The table below collects the density of states near the Fermi level and work function for 12 films that contain titanium, computed with PW91 in VASP 6.6.1. Just so it's clear where the structures come from, they had been relaxed with PBEsol beforehand, not with the method used for these values.

```
crystal        crystal structure    film  DOS within 0.2 eV of the Fermi level (states/eV per atom)  work function (eV)
MgTi(110)              CsCl type   7.1 Å                                                      1.722                4.16
TiNbCu2(001)                P2/m   8.8 Å                                                      1.169                4.46
TiCuRu2(110)              P4/mmm   6.5 Å                                                      1.145                4.77
TiCd(100)                 P4/nmm   8.6 Å                                                      1.073                3.84
TiTaSi4(010)                Amm2   3.5 Å                                                      0.974                4.69
TiMnGa2(110)                Pmmm   8.8 Å                                                      0.897                4.41
TiSi(010)                   Cmmm   8.3 Å                                                      0.846                3.61
TiNbGe2(010)                Cmmm   4.7 Å                                                      0.692                3.78
TiNiGe2(100)              Pmn2_1   7.7 Å                                                      0.615                4.33
HfTiSi2(100)              Pmn2_1   5.5 Å                                                      0.531                3.97
HfTi2CN2(110)             I4/mmm   8.8 Å                                                      0.307                3.03
Hf2TiC3(001)                Immm  19.1 Å                                                      0.247                3.38
```

If we look down the work function column, TiCuRu2(110) has the largest work function, 4.77 eV, while HfTi2CN2(110) has the smallest work function, 3.03 eV. As a rough rule in this table, a larger work function goes along with a higher density of states near the Fermi level, with some exceptions. Take TiTaSi4(010) and MgTi(110), though. The work function of TiTaSi4(010) is larger, 4.69 eV to 4.16 eV, but its density of states near the Fermi level, at 0.974 states/eV per atom, is lower than the 1.722 states/eV per atom of MgTi(110). Split the table into the 3 crystals that contain hafnium and the others, and the mean work function is 3.46 eV for the first group and 4.23 eV for the second.